### Results for crystals that contain tellurium: band gaps

We calculated the band gaps of 10 crystals that contain tellurium with PBEsol, using Quantum ESPRESSO, and the results are given below. All structures had first been relaxed with LDA. The mean atomic mass was not a calculated result but followed from the formula.

| crystal | structure | mean atomic mass (u) | band gap (eV) |
|---|---|---|---|
| MgTe | zinc blende | 76.0 | 2.45 |
| ZrHfTeSO2 | P2_1 | 76.9 | 1.66 |
| Zr2TeSO2 | P2_1 | 62.4 | 1.45 |
| K5TeCl3 | P-62m | 47.7 | 0.62 |
| Cd3HgTe3S | R3m | 119.1 | 0.26 |
| SnPb2TeSe2 | I4/mmm | 136.4 | 0.00 |
| Hg2TeSe | P3m1 | 151.9 | 0.00 |
| Au2HgSiTe4 | I-42m | 141.6 | 0.00 |
| Ag2HgSiTe4 | I-42m | 119.4 | 0.00 |
| Ba2SbPTe6 | Fm-3m | 119.3 | 0.00 |

Taken as a group, the 4 crystals that contain mercury averaged 0.07 eV in band gap, the remaining ones 1.03 eV. On the whole, the band gap fell as the mean atomic mass rose, though not in every case. One exception was MgTe: its mean atomic mass was higher than that of K5TeCl3 (76.0 u against 47.7 u), yet its band gap was larger (2.45 eV against 0.62 eV).